## Screening of point defects in crystals that contain gallium by maximum gap near the Fermi level, maximum shift of a host atom, outward shift of the neighbours and defect formation energy

Here are 8 point defects in crystals that contain gallium with their maximum gap near the Fermi level, maximum shift of a host atom, outward shift of the neighbours and defect formation energy. Every value was computed with PBEsol, and the runs were done in VASP 6.6.1.

| crystal | crystal structure | defect | max. gap near the Fermi level (eV) | max. shift of a host atom (Å) | mean outward shift of neighbours (Å) | defect formation energy (eV) |
|---|---|---|---|---|---|---|
| VGaHg4O8 | F222 | Hg vacancy (site 2 of 2), cell of 27 atoms | 0.8 | 0.5 | 0.4 | 3.121 |
| ScGaCu2O4 | P-3m1 | O vacancy (next to 1 Cu), cell of 31 atoms | 0.8 | 0.3 | -0.3 | 5.566 |
| Ga3InAsP3 | Cm | Ga vacancy (site 3 of 3), cell of 31 atoms | 1.0 | 0.3 | -0.2 | 4.038 |
| GaCuI4 | I-4 | Cu vacancy, cell of 29 atoms | 1.8 | 0.1 | 0.0 | 0.669 |
| AlGa2N3 | Cmc2_1 | N vacancy (site 2 of 3), cell of 23 atoms | 1.8 | 0.1 | -0.1 | 4.120 |
| Ga2InAs2P | Imm2 | As-on-P antisite, cell of 30 atoms | 0.3 | 0.1 | 0.1 | 0.092 |
| Ga2AsP | P3m1 | Ga-on-P antisite (site 2 of 3), cell of 36 atoms | 0.4 | 0.1 | 0.0 | 2.252 |
| AlGaIn2P4 | R3m | Ga-on-Al antisite, cell of 32 atoms | 0.8 | 0.0 | 0.0 | 0.382 |

The defect formation energy spans from 0.092 eV for the As-on-P antisite in Ga2InAs2P up to 5.566 eV for the O vacancy in ScGaCu2O4. There is a general tendency for a larger outward shift of the neighbours to come with a lower defect formation energy, with some exceptions. An exception to this trend shows up with the Hg vacancy in VGaHg4O8 and the Ga-on-Al antisite in AlGaIn2P4. Although the Hg vacancy in VGaHg4O8 has the larger outward shift of the neighbours of the two (0.4 Å against 0.0 Å), its defect formation energy is higher, at 3.121 eV against 0.382 eV.

The energies below are for neutral defects, taking the pure elements as the source and sink of atoms.